For 7 crystals with the fcc structure, the volume per atom and density were calculated with r2SCAN+D3(BJ) using VASP and are given below.

```
crystal  volume per atom (Å³)  density (g/cm³)
Sc                      24.71             3.02
Cu                      11.26             9.37
Pb                      30.36            11.33
Tc                      14.16            11.38
Rh                      13.59            12.57
Au                      17.23            18.98
W                       16.08            18.98
```

Within this set, knowing the volume per atom of a crystal says little about its density. Dividing the mean atomic mass (in u) by the volume per atom (in Å³) and multiplying by 1.6605 yields the density in g/cm³.